**Crystals of two elements: maximum zone-centre phonon frequency without LO shift and longitudinal speed of sound**

The table lists the maximum zone-centre phonon frequency without LO shift and longitudinal speed of sound of 14 crystals of two elements. We calculate all values with r2SCAN in VASP 6.6.1.

| crystal | structure | max. phonon at Γ, no LO shift (cm⁻¹) | longitudinal speed of sound (km/s) |
|---|---|---|---|
| ThPb3 | Cu3Au type | 102.4 | 2.7 |
| In2Pt | antifluorite | 137.1 | 3.7 |
| MnSe | zinc blende | 208.2 | 4.2 |
| K2O | antifluorite | 219.2 | 4.7 |
| La2O3 | R-3c | 515.0 | 5.1 |
| Mg3As2 | P-3m1 | 293.4 | 5.2 |
| YAs | rock salt | 176.6 | 5.4 |
| TaP | rock salt | 255.8 | 5.4 |
| RuGe | CsCl type | 163.1 | 5.6 |
| NiF2 | rutile | 533.5 | 6.2 |
| Mg2Ge | antifluorite | 264.4 | 6.3 |
| Al3Cu | P4/mmm | 303.6 | 6.8 |
| Si5Sn | P3m1 | 493.8 | 7.0 |
| Si7C | I-42m | 691.8 | 9.6 |

Crystals with a higher maximum zone-centre phonon frequency without LO shift tend to have a higher longitudinal speed of sound as well. Compared with RuGe, La2O3 goes against the trend. It has a higher maximum zone-centre phonon frequency without LO shift, 515.0 cm⁻¹ instead of 163.1 cm⁻¹, and still its longitudinal speed of sound of 5.1 km/s is lower than the 5.6 km/s of RuGe. The maximum zone-centre phonon frequency without LO shift ranges from 102.4 cm⁻¹ for ThPb3 up to 691.8 cm⁻¹ for Si7C.